Each row is one of 7 crystals of four elements, and the columns give its volume per atom, Poisson's ratio and bulk modulus as calculated with PET-OMat-S using UPET 0.3.1.

| crystal | structure | volume per atom (Å³) | Poisson's ratio | bulk modulus (GPa) |
|---|---|---|---|---|
| Ta5VC3N3 | Imm2 | 11.600 | 0.26 | 281 |
| MgCr4CoO8 | F-43m | 10.911 | 0.29 | 168 |
| MnFeC2O6 | R-3 | 10.487 | 0.30 | 101 |
| TiNb2VO8 | C2/m | 11.589 | 0.31 | 187 |
| TiFeBi2O6 | R-3 | 13.034 | 0.32 | 100 |
| CoCu2Pt2Rh | Pmm2 | 13.510 | 0.33 | 191 |
| Al3NiCuPt | Amm2 | 13.381 | 0.35 | 151 |

Crystals with a larger volume per atom mostly have a higher Poisson's ratio as well. An exception is Ta5VC3N3: its volume per atom is larger than that of MnFeC2O6 (11.600 Å³ against 10.487 Å³), yet its Poisson's ratio is lower (0.26 against 0.30).